Below are 7 crystals that contain tin with their refractive index, static permittivity and density, as calculated in VASP with PBE+D3(BJ). Unlike the other columns, the mean atomic mass needs no calculation beyond the formula.

| crystal | structure | long-wavelength refractive index | static relative permittivity | mean atomic mass (u) | density (g/cm³) |
|---|---|---|---|---|---|
| CdSnBr6 | R3 | 2.1 | 8 | 88.82 | 4.714 |
| SnF4 | I4/mmm | 1.6 | 9 | 38.94 | 4.684 |
| SnO2 | CdI2 type | 2.0 | 9 | 50.24 | 6.100 |
| TiSnF8 | Cmmm | 1.6 | 19 | 31.86 | 4.012 |
| ZnSnS2 | Cm | 3.2 | 20 | 62.05 | 4.895 |
| SrSnO2 | P4mm | 2.8 | 25 | 59.58 | 5.881 |
| ZnCd2SnO4 | Amm2 | 2.8 | 32 | 59.11 | 7.078 |

On the whole, the refractive index and the mean atomic mass go up together: a higher refractive index tends to come with a higher mean atomic mass. SrSnO2 and CdSnBr6 go the other way. Although the refractive index of SrSnO2 (2.8) is higher than that of CdSnBr6 (2.1), the mean atomic mass of SrSnO2 (59.58 u) is lower than that of CdSnBr6 (88.82 u).